Results for crystals of space group Cmmm: density and maximum zone-centre phonon frequency without LO shift

Listed here are the density and maximum zone-centre phonon frequency without LO shift of 8 crystals of space group Cmmm. Each value was computed with MACE-MPA-0 in MACE 0.3.16.

| crystal | density (g/cm³) | max. phonon at Γ, no LO shift (cm⁻¹) |
|---|---|---|
| Ti2SnPb3O9 | 8.32 | 769 |
| Zr3GeO8 | 5.29 | 737 |
| Hf3TiB4 | 9.50 | 501 |
| MoSnS4 | 4.40 | 331 |
| LaZnNiSi | 6.32 | 311 |
| Ni3Ag | 9.33 | 266 |
| HfNb3Se8 | 6.15 | 220 |
| TaAsSe4 | 6.30 | 207 |

The density ranges from 4.40 g/cm³ for MoSnS4 to 9.50 g/cm³ for Hf3TiB4. The maximum zone-centre phonon frequency without LO shift does not follow the density in any clear way. For density, Hf3TiB4 and Ni3Ag are close, at 9.50 g/cm³ and 9.33 g/cm³. For maximum zone-centre phonon frequency without LO shift they are far apart, at 501 cm⁻¹ and 266 cm⁻¹.